# Values of effective electron mass and band gap calculated for single layers

The table lists the effective electron mass and band gap of 7 single layers, calculated with PBEsol+D3 in GPAW. Geometries come from a separate, earlier relaxation with r2SCAN.

| crystal | electron mass (mₑ) | band gap (eV) |
|---|---|---|
| GaInS2 | 0.211 | 1.8 |
| GaInSe2 | 0.156 | 1.5 |
| GaInTe2 | 0.127 | 1.3 |
| BiSbSe3 | 0.110 | 0.6 |
| Bi2Sb2TeSe5 | 0.107 | 0.6 |
| BiSbTe2Se | 0.099 | 0.6 |
| BiSbTe3 | 0.093 | 0.7 |

- GaInS2 has the largest effective electron mass in the table, at 0.211 mₑ, and BiSbTe3 the smallest, at 0.093 mₑ.
- Crystals with a larger effective electron mass tend to have a larger band gap as well.
- Compared with BiSbTe3, BiSbSe3 has a larger effective electron mass (0.110 mₑ against 0.093 mₑ) but a smaller band gap (0.6 eV against 0.7 eV), contrary to the trend.
- Crystals that contain indium, 3 in number, average 0.165 mₑ in effective electron mass, while the remainder average 0.102 mₑ.